# Crystals of two elements: mean nearest-neighbour distance and minimum direct gap

For 7 crystals of two elements we calculated the mean nearest-neighbour distance and minimum direct gap with PBEsol, using Quantum ESPRESSO, and collected the results in the table below.

| crystal | mean nearest-neighbour distance (Å) | minimum direct gap (eV) |
|---|---|---|
| WO3 (P4/nmm) | 1.83 | 0.58 |
| KBr (zinc blende) | 3.15 | 4.37 |
| TiGe (zinc blende) | 2.49 | 0.15 |
| PbBr2 (fluorite) | 3.15 | 2.83 |
| PbBr2 (rutile) | 3.00 | 2.58 |
| AlN (NiAs type) | 2.04 | 5.09 |
| PbI2 (rutile) | 3.19 | 2.11 |

Of the crystals listed, AlN has the largest minimum direct gap (5.09 eV) and TiGe the smallest (0.15 eV). The mean nearest-neighbour distance and the minimum direct gap do not follow each other in any clear way here. A nearly equal mean nearest-neighbour distance does not mean a similar minimum direct gap. KBr has 3.15 Å and 4.37 eV, PbI2 has 3.19 Å and 2.11 eV.